The table that follows reports the maximum zone-centre phonon frequency without LO shift and volume per atom of 11 crystals that contain bismuth, each calculated with PBE in the unnamed code.

| crystal | structure | max. phonon at Γ, no LO shift (cm⁻¹) | volume per atom (Å³) |
|---|---|---|---|
| Mg4Bi2O9 | P-3c1 | 596 | 11.931 |
| NaBiO2 | C2/c | 457 | 16.141 |
| TaNb2BiO10 | Amm2 | 927 | 18.099 |
| KZr2BiO6 | C2/m | 735 | 18.724 |
| TaNb2Bi3 | Cm | 202 | 23.280 |
| Al2Ga3BiAs4 | R3m | 340 | 25.417 |
| Ga3Bi2P | Imm2 | 315 | 28.702 |
| LaMgBiSb | P4/nmm | 227 | 29.284 |
| GaInBiP | R3m | 304 | 29.719 |
| GaIn2BiSb2 | Cm | 192 | 35.398 |
| InBiTeS2 | Imm2 | 299 | 39.246 |

The highest maximum zone-centre phonon frequency without LO shift in the table belongs to TaNb2BiO10 (927 cm⁻¹), and the lowest belongs to GaIn2BiSb2 (192 cm⁻¹). In general, the volume per atom is smaller where the maximum zone-centre phonon frequency without LO shift is higher, although the trend is not strict. Compare GaInBiP with TaNb2Bi3. The maximum zone-centre phonon frequency without LO shift is higher for GaInBiP (304 cm⁻¹ against 202 cm⁻¹), but the volume per atom of GaInBiP is larger (29.719 Å³ against 23.280 Å³).